Formation energies of crystals of three elements

Using Quantum ESPRESSO with PBE, the formation energies were calculated for 9 crystals of three elements, and the results are collected in the table below. It should be said that the mean atomic mass is taken from the formula and not from the calculations.

| crystal | structure | mean atomic mass (u) | formation energy (eV/atom) |
|---|---|---|---|
| ZnHg4Te5 | I-4m2 | 151 | -0.1988 |
| Cd3HgTe4 | R3m | 131 | -0.3745 |
| ZrTaC | P3m1 | 95 | -0.5764 |
| Pd8SiGe3 | P-6m2 | 91 | -0.4176 |
| AlIn3As4 | Cc | 84 | -0.2884 |
| W3MoSi8 | Cmmm | 73 | -0.3750 |
| YSc4N5 | I4/m | 34 | -1.8447 |
| Ti6CN5 | Cmmm | 31 | -1.6199 |
| SrCO3 | Pnma | 30 | -2.2875 |

There is a general tendency for the formation energy and the mean atomic mass to rise together, so a higher formation energy usually comes with a higher mean atomic mass. AlIn3As4 and ZrTaC go against this tendency. AlIn3As4 has the higher formation energy of the two (-0.2884 eV/atom against -0.5764 eV/atom), but its mean atomic mass (84 u) is lower than that of ZrTaC (95 u). The formation energy ranges from -2.2875 eV/atom for SrCO3 up to -0.1988 eV/atom for ZnHg4Te5.